# Volume per atom, formation energy and effective electron mass for a set of crystals that contain nitrogen

Here you will find 12 crystals that contain nitrogen, each with its volume per atom, formation energy and effective electron mass. None of these values are measured. They come from rev-vdW-DF2 calculations run in VASP.

| crystal | structure | volume per atom (Å³) | formation energy (eV/atom) | electron mass (mₑ) |
|---|---|---|---|---|
| AlInBN3 | Cmcm | 11.1 | -0.43 | 0.31 |
| Al3B3PN5 | Cm | 12.1 | -0.71 | 0.68 |
| HgSbI2N | Amm2 | 32.8 | 0.28 | 0.83 |
| Al4B4AsN7 | Pmm2 | 12.6 | -0.62 | 1.43 |
| BN | Fmm2 | 8.9 | -1.37 | 0.47 |
| InB2N3 | P6_3/mcm | 12.2 | -0.57 | 0.87 |
| InBN2 | P-62m | 12.4 | -0.14 | 0.27 |
| AlGa2BN4 | P-42m | 9.7 | -0.83 | 0.29 |
| AlB5P2N4 | P3m1 | 11.6 | -0.12 | 0.85 |
| Ga2InN3 | P6_3/mcm | 17.2 | 0.04 | 0.13 |
| GaB3P2N2 | R3m | 10.3 | -0.43 | 0.51 |
| AlB3As2N2 | Pmm2 | 13.6 | -0.04 | 0.48 |

Sorting by effective electron mass does not put the crystals in any recognisable order of volume per atom.

Some of the crystals listed exist only on paper. Calculations like these do not show which of them can be made.